### Calculation of mean nearest-neighbour distance and work function for films that contain silicon

Calculations were carried out with VASP at the PBE level for 9 films that contain silicon. The mean nearest-neighbour distance and work function obtained are listed below.

| crystal | crystal structure | film | mean nearest-neighbour distance (Å) | work function (eV) |
|---|---|---|---|---|
| ScZrHf2Si4(100) | – | 11 Å, Sc at the surface | 2.608 | 3.556 |
| CoNi2Si6(10-10) | P-3m1 | 13.2 Å | 2.302 | 4.756 |
| NiSi(100) | Pnma | 13.0 Å | 2.287 | 4.857 |
| ZrPtSi(110) | half-Heusler | 4.3 Å | 2.525 | 3.772 |
| HfPtSi(001) | Pnma | 3.8 Å | 2.492 | 3.640 |
| SnSiO4(100) | C2 | 5.0 Å | 1.743 | 7.141 |
| CoSi(001) | P2_13 | 4.4 Å | 2.289 | 4.610 |
| Ni2SiGe(100) | P2_1 | 4.7 Å | 2.356 | 4.544 |
| TaSiC2(11-20) | P3m1 | 8.0 Å | 1.916 | 4.079 |

The extremes of the mean nearest-neighbour distance are given by ScZrHf2Si4(100) with 2.608 Å at the upper end and by SnSiO4(100) with 1.743 Å at the lower end. Where the mean nearest-neighbour distance is larger, the work function is mostly smaller. CoNi2Si6(10-10) goes against this: its mean nearest-neighbour distance is larger than that of TaSiC2(11-20) (2.302 Å against 1.916 Å), yet its work function is larger (4.756 eV against 4.079 eV).